The table lists distance to the site's neighbours and maximum gap near the Fermi level for 10 point defects in crystals that contain zinc. All values were calculated with r2SCAN in the unnamed plane-wave code.

```json
[
  {"crystal": "Cu2ZnSnS4", "crystal structure": "I-42m", "defect": "Ti-doped, cell of 40 atoms", "mean distance to neighbours (Å)": 2.31, "max. gap near the Fermi level (eV)": 0.69},
  {"crystal": "ZnCdTeSe", "crystal structure": "Cm", "defect": "16.7% Al", "mean distance to neighbours (Å)": 2.60, "max. gap near the Fermi level (eV)": 0.71},
  {"crystal": "ZnMoO4", "crystal structure": "P2/c", "defect": "P-doped, cell of 48 atoms", "mean distance to neighbours (Å)": 2.13, "max. gap near the Fermi level (eV)": 1.07},
  {"crystal": "MgZn4CdO6", "crystal structure": "Cm", "defect": "Al-doped, cell of 24 atoms", "mean distance to neighbours (Å)": 1.81, "max. gap near the Fermi level (eV)": 1.24},
  {"crystal": "Zn3CdTe4", "crystal structure": "Pm", "defect": "16.7% Al", "mean distance to neighbours (Å)": 2.71, "max. gap near the Fermi level (eV)": 1.29},
  {"crystal": "ZnS", "crystal structure": "zinc blende", "defect": "12.5% Co", "mean distance to neighbours (Å)": 2.30, "max. gap near the Fermi level (eV)": 1.55},
  {"crystal": "Mg2ZnO3", "crystal structure": "P-3m1", "defect": "4.17% N", "mean distance to neighbours (Å)": 2.07, "max. gap near the Fermi level (eV)": 1.69},
  {"crystal": "Mg3ZnO4", "crystal structure": "P2/m", "defect": "Cu-doped, cell of 32 atoms", "mean distance to neighbours (Å)": 2.13, "max. gap near the Fermi level (eV)": 1.74},
  {"crystal": "MgZnSe2", "crystal structure": "P3m1", "defect": "5.56% Ga", "mean distance to neighbours (Å)": 2.54, "max. gap near the Fermi level (eV)": 2.13},
  {"crystal": "Zn3Al2Se6", "crystal structure": "R3", "defect": "S-doped, cell of 44 atoms", "mean distance to neighbours (Å)": 2.37, "max. gap near the Fermi level (eV)": 2.37}
]
```

In this table, the maximum gap near the Fermi level does not clearly track the distance to the site's neighbours. Averaged over the 3 crystals that contain cadmium, the maximum gap near the Fermi level is 1.08 eV. For the others it is 1.61 eV.